Calculations with PET-OMat-S+D3(BJ) in UPET gave the mean nearest-neighbour distance, transverse speed of sound and bulk modulus of 10 crystals that contain selenium, which are listed here.

<table>
<tr><th>crystal</th><th>mean nearest-neighbour distance (Å)</th><th>transverse speed of sound (km/s)</th><th>bulk modulus (GPa)</th></tr>
<tr><td>CaSc2Te2Se2 (P2/m)</td><td>2.75</td><td>2.457</td><td>44.22</td></tr>
<tr><td>In4Cu4Te3SeS4 (P1)</td><td>2.40</td><td>1.919</td><td>58.55</td></tr>
<tr><td>Mg2Hg2SeS3 (Fmm2)</td><td>2.48</td><td>1.676</td><td>54.87</td></tr>
<tr><td>MgCdHg2SeS3 (Pm)</td><td>2.51</td><td>1.646</td><td>54.65</td></tr>
<tr><td>ZnHg2SeS2 (P3m1)</td><td>2.48</td><td>1.628</td><td>56.07</td></tr>
<tr><td>Te7Se5 (P1)</td><td>2.63</td><td>1.509</td><td>30.87</td></tr>
<tr><td>ZnHg3Se4 (Cm)</td><td>2.56</td><td>1.376</td><td>47.98</td></tr>
<tr><td>Hg3TeSeS (P3m1)</td><td>2.66</td><td>1.262</td><td>45.23</td></tr>
<tr><td>Hg4Te3Se (P3m1)</td><td>2.78</td><td>1.244</td><td>40.19</td></tr>
<tr><td>Mg3PbSe4 (P-43m)</td><td>2.63</td><td>0.769</td><td>41.92</td></tr>
</table>

In4Cu4Te3SeS4 shows the highest bulk modulus, 58.55 GPa, while Te7Se5 shows the lowest bulk modulus, 30.87 GPa. The bulk modulus is mostly lower where the mean nearest-neighbour distance is larger, though not in every case. CaSc2Te2Se2 and Te7Se5 run against this tendency: CaSc2Te2Se2 has the larger mean nearest-neighbour distance (2.75 Å against 2.63 Å), yet its bulk modulus is higher (44.22 GPa against 30.87 GPa). Crystals that contain sulfur, 5 in number, average a bulk modulus of 53.87 GPa. The rest average 41.04 GPa.